The densities given here for 12 crystals of space group I4/mmm were calculated, with r2SCAN as the method and GPAW as the code. Keep in mind that the mean atomic mass comes from the formula alone, not from the calculations.

| crystal | density (g/cm³) | mean atomic mass (u) |
|---|---|---|
| TaBe12 | 4.2 | 22.24 |
| Al | 2.8 | 26.98 |
| K2AgF4 | 3.6 | 37.44 |
| LaAl4 | 3.9 | 49.37 |
| Ba2HgH6 | 5.8 | 53.48 |
| BaC2 | 3.8 | 53.78 |
| AlGa2Co3 | 8.3 | 57.20 |
| Nb4N3 | 8.3 | 59.09 |
| HfF2 | 9.7 | 72.16 |
| YRh2Ge2 | 8.4 | 88.00 |
| Sn4PbTe4Se | 6.7 | 127.14 |
| Au | 18.2 | 196.97 |

At the top of the range in density sits Au with 18.2 g/cm³, and at the bottom Al with 2.8 g/cm³. As a rule, the density tends to be higher where the mean atomic mass is higher. Compare K2AgF4 and TaBe12: K2AgF4 has a higher mean atomic mass, 37.44 u against 22.24 u, and still its density of 3.6 g/cm³ is lower than the 4.2 g/cm³ of TaBe12. K2AgF4 is less dense than TaBe12 even though its atoms are heavier. The reason is that they take up more room, with a volume per atom of 17.490 Å³ against 8.703 Å³, and density is the mean atomic mass divided by the volume per atom. Sn4PbTe4Se and HfF2 are another exception. Sn4PbTe4Se has the higher mean atomic mass (127.14 u against 72.16 u), yet its density is lower than that of HfF2 (6.7 g/cm³ against 9.7 g/cm³). Although the atoms of Sn4PbTe4Se are heavier than those of HfF2, each one occupies 31.655 Å³ compared with 12.323 Å³. Since density is mean atomic mass over volume per atom, this larger volume is what makes Sn4PbTe4Se the less dense crystal.